Table 1 gives calculated values of density, mean nearest-neighbour distance and effective hole mass for 19 crystals of space group Pnma. The calculations used PBE and were run in VASP 6.6.1. The mean atomic mass is not a calculated result. It follows directly from the chemical formula.

| crystal | density (g/cm³) | mean nearest-neighbour distance (Å) | hole mass (mₑ) | mean atomic mass (u) |
|---|---|---|---|---|
| FeHO2 | 4.196 | 1.43 | 1.44 | 22.21 |
| CaSO3 | 2.782 | 1.72 | 2.60 | 24.03 |
| CaSeO3 | 3.694 | 1.87 | 1.83 | 33.41 |
| KSrVO4 | 3.561 | 1.97 | 2.29 | 34.52 |
| CaZrO3 | 4.519 | 2.16 | 0.89 | 35.86 |
| YCrO3 | 5.621 | 2.05 | 2.39 | 37.78 |
| LiTaGeO5 | 5.612 | 1.82 | 2.70 | 42.56 |
| GdScO3 | 6.492 | 2.14 | 1.05 | 50.04 |
| PbCO3 | 6.296 | 1.56 | 1.05 | 53.44 |
| Sr2ZnS3 | 3.878 | 2.57 | 0.63 | 56.13 |
| Sc2PbS4 | 4.606 | 2.64 | 0.64 | 60.76 |
| CuSbS2 | 4.863 | 2.35 | 3.68 | 62.36 |
| KSn3P3 | 3.931 | 2.68 | 0.67 | 69.74 |
| AgS | 5.300 | 2.35 | 2.43 | 69.97 |
| LaLuO3 | 8.179 | 2.24 | 1.05 | 72.38 |
| HgSbS2Cl | 5.510 | 2.55 | 1.35 | 84.38 |
| LaTeCl | 5.824 | 3.12 | 0.62 | 100.65 |
| Sc2PbTe4 | 6.148 | 2.96 | 0.36 | 115.36 |
| LaTeBr | 6.232 | 3.19 | 0.51 | 115.47 |

Of the crystals listed, LaTeBr has the largest mean nearest-neighbour distance, at 3.19 Å. The smallest mean nearest-neighbour distance belongs to FeHO2, at 1.43 Å. In most cases, a higher mean atomic mass goes with a larger mean nearest-neighbour distance. One exception concerns PbCO3 and KSrVO4. Of the two, PbCO3 has the higher mean atomic mass, at 53.44 u compared with 34.52 u. Its mean nearest-neighbour distance of 1.56 Å is nevertheless smaller than the 1.97 Å found for KSrVO4.

Volumes from PBE tend to exceed measured values a little. As a result, the calculated densities are slightly low.